The following table contains the Young's modulus, maximum zone-centre phonon frequency without LO shift, bulk modulus and minimum optical phonon frequency of 11 crystals of two elements. All values are calculated, using MACE-MPA-0 in MACE 0.3.16.

| crystal | structure | Young's modulus (GPa) | max. phonon at Γ, no LO shift (cm⁻¹) | bulk modulus (GPa) | min. optical phonon at Γ (cm⁻¹) |
|---|---|---|---|---|---|
| Si5Sn | Imm2 | 100.90 | 424.15 | 80.22 | 105.91 |
| LiAu8 | I4/mmm | 63.34 | 281.04 | 119.43 | 54.48 |
| V7Ru | Im-3m | 176.87 | 267.99 | 207.07 | 166.79 |
| Mn2Ru3 | Immm | 301.46 | 186.84 | 200.84 | 98.27 |
| NiCu7 | Cmmm | 135.19 | 244.80 | 136.44 | 109.50 |
| Fe4Ni | R-3m | 199.90 | 230.69 | 169.97 | 169.68 |
| FeCo4 | I4/mmm | 185.44 | 221.73 | 160.60 | 116.52 |
| Al3Cu | P4/mmm | 73.76 | 268.93 | 99.39 | 86.41 |
| Co2Cu3 | Immm | 167.39 | 230.52 | 146.34 | 101.43 |
| MnFe2 | I4/mmm | 164.32 | 180.27 | 97.12 | 88.61 |
| Mg2Ag5 | C2/m | 65.82 | 219.57 | 69.59 | 66.91 |

The Young's modulus ranges from 63.34 GPa for LiAu8 to 301.46 GPa for Mn2Ru3. On the whole, the bulk modulus is higher where the Young's modulus is higher, though the tendency is not strict. Si5Sn and LiAu8 run against this tendency. Si5Sn has the higher Young's modulus of the two (100.90 GPa against 63.34 GPa), yet its bulk modulus is lower (80.22 GPa against 119.43 GPa).